Crystals with the fcc structure compared by lattice parameter a and density

The table lists the lattice parameter a and density of 19 crystals with the fcc structure. All values were calculated with RPBE in VASP 6.6.1.

```
crystal,a (Å),density (g/cm³)
Mg,4.563,1.7
Si,3.881,3.2
Ti,4.150,4.4
Li,4.372,0.6
Sb,4.818,7.2
Fe,3.473,8.9
Ta,4.248,15.7
Yb,5.352,7.5
Co,3.483,9.3
Nb,4.240,8.1
Zn,3.994,6.8
W,4.058,18.3
Au,4.197,17.7
Pd,3.986,11.2
Se,4.380,6.2
Pb,5.099,10.4
V,3.849,5.9
As,4.290,6.3
B,2.880,3.0
```

Density and lattice parameter a vary without a clear pattern across the table. Yb has the largest lattice parameter a, 5.352 Å. B has the smallest lattice parameter a, 2.880 Å.

Volumes from RPBE tend to be slightly too large, so densities come out slightly too low.